**Crystals that contain niobium: densities of states near the Fermi level**

I ran LDA calculations in VASP 6.6.1 on 9 crystals that contain niobium, and the table below collects their densities of states near the Fermi level. Structures had been relaxed with PBEsol prior to these runs. Mean atomic masses come from the chemical formulas and are not part of the computed results.

```
crystal           mean atomic mass (u)  DOS within 0.2 eV of the Fermi level (states/eV per atom)
CaNb2PbO6 (P4mm)                  52.9                                                       0.31
Nb3Si4As2 (C222)                  60.1                                                       0.34
Nb3Ga2 (P4/mbm)                   83.6                                                       0.40
NbWSi4 (F222)                     64.8                                                       0.44
ZrNb3N4 (R-3m)                    53.2                                                       0.45
NbCrN2 (R-3m)                     43.2                                                       0.54
ZrNbMo2N4 (Cmmm)                  54.0                                                       0.59
Nb3VN4 (R-3m)                     48.2                                                       0.60
TaNb3 (Fm-3m)                    114.9                                                       1.46
```

There is no evident trend connecting the density of states near the Fermi level with the mean atomic mass in these data. I find the highest density of states near the Fermi level for TaNb3 (1.46 states/eV per atom) and the lowest for CaNb2PbO6 (0.31 states/eV per atom).